### Maximum atomic spin moment and density of states near the Fermi level of crystals of space group C2/m: calculated values

Below are 16 crystals of space group C2/m. Their maximum atomic spin moment and density of states near the Fermi level were computed at the PBE+D3(BJ) level with GPAW.

```
crystal	max. spin moment of an atom (μB)	DOS within 0.2 eV of the Fermi level (states/eV per atom)
VPtS4	1.126	0.35
VPtSe2S2	1.203	0.40
VPtSe4	1.262	0.40
CrNiO4	1.824	0.43
VPt2Se6	1.416	0.46
Hf2VS6	0.981	0.48
HfVSe4	1.184	0.48
Hf2MoS6	0.606	0.49
Ti2VSe4S2	0.937	0.51
VPt2Te6	1.720	0.52
Zr2VSe4S2	1.145	0.53
VPtTe4	1.442	0.54
VSnSe2S2	0.900	0.56
VSn2Se4S2	1.156	0.57
VSnSe4	0.926	0.59
MnCo2O6	2.658	0.74
```

Sorting by the maximum atomic spin moment does not put the density of states near the Fermi level in any clear order. The two quantities appear unrelated here. Look at the column for the density of states near the Fermi level. Its largest entry, 0.74 states/eV per atom, is that of MnCo2O6. Its smallest entry, 0.35 states/eV per atom, is that of VPtS4. Two crystals can match in the maximum atomic spin moment and still differ in the density of states near the Fermi level. For VPtS4 and Zr2VSe4S2 the maximum atomic spin moments are 1.126 μB and 1.145 μB. The densities of states near the Fermi level are 0.35 states/eV per atom and 0.53 states/eV per atom. Look at VPtS4 0.35 states/eV per atom, VPtSe4 0.40 states/eV per atom, VPtTe4 0.54 states/eV per atom. The crystals differ only in one element, which descends its group. The density of states near the Fermi level increases throughout.